Point defects in crystals that contain tungsten: outward shift of the neighbours, maximum shift of a host atom and defect formation energy

Listed here are 10 point defects in crystals that contain tungsten with their outward shift of the neighbours, maximum shift of a host atom and defect formation energy. All values were calculated with rev-vdW-DF2 in VASP.

| crystal | crystal structure | defect | mean outward shift of neighbours (Å) | max. shift of a host atom (Å) | defect formation energy (eV) |
|---|---|---|---|---|---|
| NbWTe2S2 | P-6m2 | W-on-Te antisite, cell of 24 atoms | -0.1 | 0.07 | 2.7 |
| WMoSe3S | P3m1 | S-on-W antisite, cell of 24 atoms | 0.0 | 0.23 | 4.4 |
| TaWSe3S | P3m1 | W-on-Se antisite (site 1 of 3), cell of 24 atoms | -0.2 | 0.18 | 5.0 |
| WMoSe4 | Pmmn | Se-on-Mo antisite, cell of 24 atoms | 0.1 | 0.17 | 5.1 |
| W2TeSeS2 | P3m1 | Se-on-Te antisite, cell of 24 atoms | 0.0 | 0.03 | -1.0 |
| NbW2MoSe8 | Pmm2 | Se vacancy (next to 2 Mo and 1 W), cell of 23 atoms | 0.0 | 0.06 | 3.2 |
| WC | R3m | C vacancy (site 1 of 2), cell of 27 atoms | 0.0 | 0.08 | 0.0 |
| NbWSe2S2 | P-6m2 | Nb-on-W antisite, cell of 24 atoms | 0.0 | 0.03 | -1.1 |
| W3MoTe2Se6 | P-6m2 | W-on-Se antisite (site 1 of 3), cell of 36 atoms | -0.1 | 0.13 | 5.6 |
| TaWTe4 | P-6m2 | Ta-on-W antisite, cell of 24 atoms | 0.0 | 0.03 | -0.8 |

Where the maximum shift of a host atom is larger, the defect formation energy is in most cases higher too. For the S-on-W antisite in WMoSe3S and the W-on-Se antisite in W3MoTe2Se6, the tendency is reversed. Although the S-on-W antisite in WMoSe3S has the larger maximum shift of a host atom (0.23 Å against 0.13 Å), its defect formation energy of 4.4 eV is lower than that of the W-on-Se antisite in W3MoTe2Se6, 5.6 eV. An exception of the same kind is the C vacancy in WC compared with the Se vacancy in NbW2MoSe8. Here the C vacancy in WC has the larger maximum shift of a host atom (0.08 Å against 0.06 Å for the Se vacancy in NbW2MoSe8), and its defect formation energy is nevertheless lower (0.0 eV against 3.2 eV). The 4 crystals that contain molybdenum have a mean defect formation energy of 4.6 eV, while the others average 0.8 eV. For defect formation energy, the extremes are the W-on-Se antisite in W3MoTe2Se6 with 5.6 eV and the Nb-on-W antisite in NbWSe2S2 with -1.1 eV. Only neutral defects are considered. The energies take the pure elements as the source and sink of exchanged atoms.